Summary of density and volume per atom for crystals of space group P-6m2

The following table summarises density and volume per atom for 9 crystals of space group P-6m2. The values were computed in LAMMPS 22 Jul 2025 at the EAM level. The mean atomic mass follows directly from the formula of each crystal and is not a calculated result.

| crystal | density (g/cm³) | mean atomic mass (u) | volume per atom (Å³) |
|---|---|---|---|
| Co2AgAu | 12.35 | 105.7 | 14.207 |
| Ni6WMo | 11.11 | 79.0 | 11.807 |
| FeNi3 | 8.64 | 58.0 | 11.138 |
| TaAlW | 12.43 | 130.6 | 17.441 |
| Cu3Au | 11.90 | 96.9 | 13.524 |
| Mg7Ti | 2.08 | 27.3 | 21.712 |
| CoNiPd | 9.86 | 74.7 | 12.577 |
| Co2Pd | 9.89 | 74.8 | 12.555 |
| MgPb3 | 9.47 | 161.5 | 28.305 |

At the ends of the range of the density stand TaAlW (12.43 g/cm³) and Mg7Ti (2.08 g/cm³). A general tendency is seen: as the density becomes higher, the mean atomic mass mostly becomes higher too. The tendency does not hold for Ni6WMo compared with MgPb3. With density values of 11.11 g/cm³ and 9.47 g/cm³, their mean atomic masses are 79.0 u and 161.5 u, so the mean atomic mass of Ni6WMo is lower. The volume per atom is 28.305 Å³ for MgPb3 and 11.807 Å³ for Ni6WMo. This difference is why MgPb3 is less dense although its atoms are heavier: density is mean atomic mass divided by volume per atom.